Below are change in volume per atom, density of states near the Fermi level and distance to the site's neighbours for 6 point defects in crystals that contain aluminium. The values come from PBE+D4 calculations run in CP2K.

```json
[
  {"crystal": "AlIn2SbP2", "crystal structure": "P3m1", "defect": "Se-doped, cell of 24 atoms", "change in volume (%)": 2.1, "DOS within 0.4 eV of the Fermi level (states/eV per atom)": 0.185, "mean distance to neighbours (Å)": 2.680},
  {"crystal": "Al7Cu", "crystal structure": "C2/m", "defect": "Cd-doped, cell of 24 atoms", "change in volume (%)": 2.0, "DOS within 0.4 eV of the Fermi level (states/eV per atom)": 0.374, "mean distance to neighbours (Å)": 2.845},
  {"crystal": "CaAl2", "crystal structure": "cubic Laves", "defect": "25% La", "change in volume (%)": 1.4, "DOS within 0.4 eV of the Fermi level (states/eV per atom)": 0.515, "mean distance to neighbours (Å)": 3.349},
  {"crystal": "AlCd2AgTe4", "crystal structure": "Pmm2", "defect": "Br-doped, cell of 32 atoms", "change in volume (%)": 0.9, "DOS within 0.4 eV of the Fermi level (states/eV per atom)": 0.087, "mean distance to neighbours (Å)": 3.033},
  {"crystal": "LiAlPI", "crystal structure": "R3m", "defect": "14.3% Zn", "change in volume (%)": 0.8, "DOS within 0.4 eV of the Fermi level (states/eV per atom)": 0.209, "mean distance to neighbours (Å)": 2.367},
  {"crystal": "AlAg", "crystal structure": "WC type", "defect": "12.5% Si, −0.8% biaxial strain in the (0001) plane", "change in volume (%)": -0.3, "DOS within 0.4 eV of the Fermi level (states/eV per atom)": 0.284, "mean distance to neighbours (Å)": 2.838}
]
```

2.1 % for Se-doped AlIn2SbP2 is the largest change in volume per atom listed. The smallest is -0.3 %, for AlAg with 12.5% Si. Here the distance to the site's neighbours varies without a clear connection to the change in volume per atom.